Maximum zone-centre phonon frequency without LO shift and volume per atom of crystals that contain fluorine

This table holds calculated values of the maximum zone-centre phonon frequency without LO shift and volume per atom for 15 crystals that contain fluorine. The calculations were done in UPET at the PET-MAD-S 1.6+D3(BJ) level.

```
crystal	structure	max. phonon at Γ, no LO shift (cm⁻¹)	volume per atom (Å³)
ScH4NF4	I4/mcm	3444	9.98
KLiSb2F12	R-3m	703	17.92
AlF3	R-3c	693	10.50
KAl2AgF8	Cmmm	678	12.34
Li2MgCdF6	P4/mmm	646	14.06
ScAuF4	Cmmm	556	15.76
CsNa2ScF6	I4/m	554	18.14
ZrNF	half-Heusler	544	11.44
LiBiNF	R3m	525	14.19
MoAsF	R3m	468	16.23
SrLi4Se2F2	P4/mmm	463	21.29
MgZnAsF	P-6m2	355	18.34
Cs2CdCl2F2	P4/mmm	252	27.50
Na4SrTe2F2	P4/mmm	246	29.72
BaAuTeF	P4/nmm	218	23.79
```

Among these crystals, ScH4NF4 has the highest maximum zone-centre phonon frequency without LO shift, at 3444 cm⁻¹, and BaAuTeF the lowest maximum zone-centre phonon frequency without LO shift, at 218 cm⁻¹. Crystals with a higher maximum zone-centre phonon frequency without LO shift mostly have a smaller volume per atom, although this is a tendency rather than a strict rule. An exception appears with KLiSb2F12 and ZrNF. The volume per atom of KLiSb2F12 is larger (17.92 Å³, against 11.44 Å³ for ZrNF), even though KLiSb2F12 has the higher maximum zone-centre phonon frequency without LO shift (703 cm⁻¹, against 544 cm⁻¹). The 3 crystals that contain scandium have a mean maximum zone-centre phonon frequency without LO shift of 1518 cm⁻¹, while the others have a mean of 483 cm⁻¹.